The Fermi velocity and volume per atom in this table come from LDA calculations in VASP and cover 7 crystals of space group P4/mmm. The mean atomic mass needs no calculation and follows directly from each formula.

```
crystal  mean Fermi velocity (×10⁵ m/s)  mean atomic mass (u)  volume per atom (Å³)
ZrMoN2                             5.37                 53.80                10.645
ZrNbCN                             7.97                 52.54                11.270
WBrO2                              5.95                 73.94                18.230
AgPt                               5.51                151.48                15.370
Mn2FeNi                            2.71                 56.10                 9.890
Zn3Ni                              6.78                 63.71                12.289
HgPd                               9.92                153.50                16.652
```

Crystals with a higher mean atomic mass mostly have a larger volume per atom as well, though not in every case. One exception is Mn2FeNi: its mean atomic mass is higher than that of ZrNbCN (56.10 u against 52.54 u), yet its volume per atom is smaller (9.890 Å³ against 11.270 Å³). Of all entries, WBrO2 has the largest volume per atom, at 18.230 Å³, and Mn2FeNi has the smallest, at 9.890 Å³.